**Calculated maximum gap near the Fermi level and maximum atomic spin moment of point defects in crystals that contain fluorine**

We report the maximum gap near the Fermi level and maximum atomic spin moment of 8 point defects in crystals that contain fluorine. Every value results from a calculation with PBEsol in Quantum ESPRESSO. The geometries stem from an earlier relaxation at the PBE level.

| crystal | crystal structure | defect | max. gap near the Fermi level (eV) | max. spin moment of an atom (μB) |
|---|---|---|---|---|
| NaYF4 | R-3m | 6.25% O | 5.413 | 0.8 |
| AgHF2 | R-3m | F interstitial, cell of 53 atoms | 1.662 | 0.1 |
| CsBe2BO3F2 | R32 | B vacancy, cell of 35 atoms | 4.566 | 0.7 |
| CsHF2 | I4/mcm | Cs vacancy, cell of 31 atoms | 6.650 | 0.0 |
| BaLiGaF6 | P312 | H interstitial, cell of 28 atoms | 2.995 | 0.7 |
| CaF2 | fluorite | La-doped, cell of 24 atoms | 6.524 | 0.2 |
| RhF3 | R-3c | Rh vacancy, cell of 31 atoms | 0.212 | 0.5 |
| KBe2BO3F2 | R32 | Ge-doped, cell of 36 atoms | 3.469 | 0.1 |

The largest maximum atomic spin moment belongs to NaYF4 with 6.25% O (0.8 μB) and the smallest maximum atomic spin moment to the Cs vacancy in CsHF2 (0.0 μB). No systematic connection between maximum gap near the Fermi level and maximum atomic spin moment appears in these data.